# The mean nearest-neighbour distance and minimum optical phonon frequency of crystals of space group R-3

Calculations with SevenNet-l3i5 in SevenNet 0.13.0 give the mean nearest-neighbour distance and minimum optical phonon frequency of the 10 crystals of space group R-3 collected in the table.

<table>
<tr><th>crystal</th><th>mean nearest-neighbour distance (Å)</th><th>min. optical phonon at Γ (cm⁻¹)</th></tr>
<tr><td>RbBrF6</td><td>2.045</td><td>21.7</td></tr>
<tr><td>KBrF6</td><td>2.031</td><td>14.2</td></tr>
<tr><td>La2AlBiO6</td><td>2.083</td><td>105.0</td></tr>
<tr><td>Na2Pb6BiSbO12</td><td>2.210</td><td>30.8</td></tr>
<tr><td>Lu2CdSiO6</td><td>1.946</td><td>97.9</td></tr>
<tr><td>Li16Sb2N8O</td><td>2.026</td><td>120.9</td></tr>
<tr><td>ZnSnO3</td><td>2.059</td><td>102.6</td></tr>
<tr><td>Li2TaNbS6</td><td>2.463</td><td>−80.0</td></tr>
<tr><td>ScAl3O6</td><td>1.898</td><td>166.8</td></tr>
<tr><td>NiMo6Te8</td><td>2.691</td><td>−114.8</td></tr>
</table>

Of all the crystals listed, ScAl3O6 has the highest minimum optical phonon frequency (166.8 cm⁻¹) and NiMo6Te8 the lowest (−114.8 cm⁻¹). Crystals with a higher minimum optical phonon frequency mostly have a smaller mean nearest-neighbour distance. The tendency has exceptions. One is La2AlBiO6, which has a higher minimum optical phonon frequency than KBrF6 (105.0 cm⁻¹ against 14.2 cm⁻¹) but a mean nearest-neighbour distance of 2.083 Å, larger than the 2.031 Å of KBrF6. Averaged over the 6 crystals that contain oxygen, the minimum optical phonon frequency is 104.0 cm⁻¹. Over the remaining crystals it is −39.7 cm⁻¹. Where the table gives a negative phonon frequency, the frequency is in fact imaginary. This means the structure cannot be stable as it stands.